Computed Young's modulus, maximum zone-centre phonon frequency without LO shift and density of crystals of space group R3m

The Young's modulus, maximum zone-centre phonon frequency without LO shift and density shown in the table for 10 crystals of space group R3m are not measured but computed, using PET-OMat-S as implemented in UPET.

| crystal | Young's modulus (GPa) | max. phonon at Γ, no LO shift (cm⁻¹) | density (g/cm³) |
|---|---|---|---|
| MgHgS2 | 47.23 | 315.8 | 4.8 |
| TiTa2Nb2N5 | 227.99 | 528.4 | 10.3 |
| MgCuSe2 | 28.36 | 288.5 | 4.3 |
| Nb3Mn3Al2 | 149.76 | 332.5 | 7.0 |
| Hf6TaC4N3 | 401.96 | 682.4 | 13.2 |
| TiNi9Mo2 | 213.06 | 267.1 | 9.0 |
| PdSnSb2 | 20.69 | 184.9 | 6.2 |
| GdB3C3 | 67.19 | 1074.3 | 5.4 |
| Al5Sb3As2 | 78.55 | 355.6 | 3.9 |
| MgSnAs2 | 46.33 | 304.4 | 4.2 |

The two ends of the table in Young's modulus are Hf6TaC4N3, with 401.96 GPa, and PdSnSb2, with 20.69 GPa, the former having the highest Young's modulus and the latter the lowest Young's modulus. A general trend links the two properties, in that a higher density usually comes with a higher Young's modulus. PdSnSb2 and Al5Sb3As2 run against this tendency. PdSnSb2 has the higher density (6.2 g/cm³ against 3.9 g/cm³), while its Young's modulus of 20.69 GPa is lower than the 78.55 GPa of Al5Sb3As2. Averaged over the 3 crystals that contain magnesium, the Young's modulus comes to 40.64 GPa. The remaining crystals give a mean of 165.60 GPa.